### Films that contain sulfur: electron affinity, ionisation energy and band gap

We report the electron affinity, ionisation energy and band gap of 18 films that contain sulfur. The values were obtained from HSE06@PBE calculations in GPAW. The crystal structures had been relaxed beforehand with a different method, PBE.

| crystal | crystal structure | film | electron affinity (eV) | ionisation energy (eV) | band gap (eV) |
|---|---|---|---|---|---|
| Na2SO4(001) | Fddd | 15.6 Å | 1.876 | 8.4 | 6.487 |
| MgS(001) | rock salt | 10.4 Å | 2.310 | 6.3 | 3.961 |
| Ca2Zn2SeS3(11-20) | P3m1 | 8.3 Å | 2.554 | 5.9 | 3.316 |
| Li3PS4(100) | I-42m | 5.6 Å | 2.639 | 6.5 | 3.814 |
| SnPb2S3(110) | I4/mmm | 6.0 Å | 2.754 | 4.7 | 1.990 |
| Y2Se2S(11-20) | P-6m2 | 8.8 Å | 2.787 | 4.6 | 1.841 |
| Zn2SeS(11-20) | R3m | 4.0 Å | 3.111 | 6.8 | 3.648 |
| SnPbSeS(11-20) | R3m | 4.3 Å | 3.187 | 5.1 | 1.954 |
| Hf2S3O(001) | P2_1 | 13.1 Å | 3.447 | 5.9 | 2.500 |
| Pb2SeS(110) | P4mm | 15.3 Å | 3.580 | 4.8 | 1.181 |
| CdZnS2(11-20) | P3m1 | 8.0 Å | 3.811 | 6.9 | 3.071 |
| ZnCd2Se2S(010) | Cm | 6.3 Å | 3.884 | 6.4 | 2.527 |
| BeCd2Se2S(010) | Imm2 | 18.4 Å | 3.941 | 6.0 | 2.047 |
| ZnS(10-10) | P6_3mc | 4.4 Å | 3.964 | 5.7 | 1.741 |
| MgHg2SeS2(11-20) | P3m1 | 6.4 Å | 4.240 | 6.4 | 2.137 |
| CdHgS2(11-20) | – | 8 Å, S at the surface | 4.513 | 6.4 | 1.923 |
| Zn2Cd2Hg2Te3S3(010) | – | 9 Å, S at the surface | 4.660 | 5.9 | 1.241 |
| SnS2(110) | Fd-3m | 7.9 Å | 4.823 | 6.6 | 1.827 |

Of all crystals listed, SnS2(110) has the largest electron affinity (4.823 eV), while Na2SO4(001) has the smallest electron affinity (1.876 eV). In most cases, the crystals with the larger electron affinity have the smaller band gap. The tendency does not hold for ZnCd2Se2S(010) and Y2Se2S(11-20). Although ZnCd2Se2S(010) has a larger electron affinity, 3.884 eV compared with 2.787 eV, its band gap of 2.527 eV is larger than the 1.841 eV of Y2Se2S(11-20). The mean electron affinity is 4.471 eV among the 3 crystals that contain mercury and 3.245 eV among the others.